For 10 point defects in crystals that contain cadmium, the maximum gap near the Fermi level and distance to the site's neighbours were calculated with r2SCAN using the unnamed code. The values are given below.

| crystal | crystal structure | defect | max. gap near the Fermi level (eV) | mean distance to neighbours (Å) |
|---|---|---|---|---|
| CdTe | P3_121 | Ga-doped, cell of 24 atoms | 0.26 | 2.826 |
| ZnCdO2 | Cm | 11.1% Mn, +3% biaxial strain in the (10-10) plane | 0.28 | 2.070 |
| ZnCd3Hg2Te6 | P3m1 | 12.5% In | 0.38 | 2.871 |
| CdAs2 | I4_122 | Se-doped, cell of 24 atoms | 0.47 | 2.689 |
| CdPbTeS | R3m | 7.69% As | 0.48 | 2.893 |
| GaCdSbSe | R3m | 25% Ag | 0.59 | 2.656 |
| Cd4Te3S | Pmm2 | Ga-doped, cell of 32 atoms | 0.87 | 2.744 |
| Cd5Se4S | Imm2 | 12.5% Br | 0.95 | 2.905 |
| CdS | zinc blende | Si-doped, cell of 32 atoms | 1.05 | 2.531 |
| Cd4SeS3 | P3m1 | 11.1% P | 1.12 | 2.496 |

Of all entries, Cd5Se4S with 12.5% Br has the largest distance to the site's neighbours, at 2.905 Å, while ZnCdO2 with 11.1% Mn has the smallest distance to the site's neighbours, at 2.070 Å. Within this table, maximum gap near the Fermi level cannot be predicted from distance to the site's neighbours in any evident way. A pair with nearly identical distance to the site's neighbours is CdPbTeS with 7.69% As and Cd5Se4S with 12.5% Br, at 2.893 Å and 2.905 Å. Their values of maximum gap near the Fermi level, 0.48 eV and 0.95 eV, are quite different.